**Mean nearest-neighbour distance and surface energy for a set of films with (100) faces**

This table contains mean nearest-neighbour distance and surface energy of 10 films with (100) faces. The values come from PET-MAD-S 1.6 calculations run in UPET 0.3.1.

| crystal | crystal structure | film | mean nearest-neighbour distance (Å) | surface energy (J/m²) |
|---|---|---|---|---|
| Ti4MoN5(100) | C2/m | 17.2 Å | 2.049 | 2.809 |
| Sc3In2N5(100) | C2/m | 4.6 Å | 2.109 | 2.724 |
| NbAl3(100) | I4/mmm | 3.8 Å | 2.658 | 2.111 |
| Zr2Au(100) | I4/mmm | 5.0 Å | 2.898 | 1.996 |
| HfWO4(100) | Pmn2_1 | 4.6 Å | 1.922 | 1.920 |
| Rb2PtS2(100) | Immm | 5.5 Å | 2.657 | 0.941 |
| Cu2Sb(100) | P4/nmm | 9.9 Å | 2.545 | 0.935 |
| GaAu(100) | Pnma | 15.5 Å | 2.593 | 0.897 |
| CdHgS2(100) | Pmn2_1 | 8.3 Å | 2.484 | 0.303 |
| ZrBrCl(100) | P4/nmm | 4.6 Å | 2.502 | −0.172 |

Ti4MoN5(100) has the highest surface energy, at 2.809 J/m². ZrBrCl(100) has the lowest, at −0.172 J/m². Within this set, mean nearest-neighbour distance does not follow surface energy in any clear way.